Listed here are 7 crystals that contain silicon with their effective hole mass, mean nearest-neighbour distance and effective electron mass. I obtained every value from PBEsol calculations run in GPAW.

```
crystal,hole mass (mₑ),mean nearest-neighbour distance (Å),electron mass (mₑ)
SiGe2 (P3m1),0.09,2.412,0.3
Si4Ge3SnC8 (R3m),0.46,1.917,0.3
Cs4Si2AsP3 (Cm),0.70,2.772,0.6
SiSe2 (P6_222),0.82,2.307,0.2
Si2GeSnO8 (C2/m),1.31,1.830,0.3
SiGeSn2O8 (P2/m),1.36,1.886,0.2
Zr2SiSnO8 (Imm2),1.71,1.914,0.5
```

Cs4Si2AsP3 has the largest mean nearest-neighbour distance in the table, at 2.772 Å, and Si2GeSnO8 the smallest, at 1.830 Å. Crystals with a larger effective hole mass mostly have a smaller mean nearest-neighbour distance. Zr2SiSnO8 and Si2GeSnO8 go against this: Zr2SiSnO8 has the larger effective hole mass of the two (1.71 mₑ against 1.31 mₑ), yet its mean nearest-neighbour distance is larger (1.914 Å against 1.830 Å).

Whether all of these crystals can be made is not something these calculations show. Some of them exist only on paper.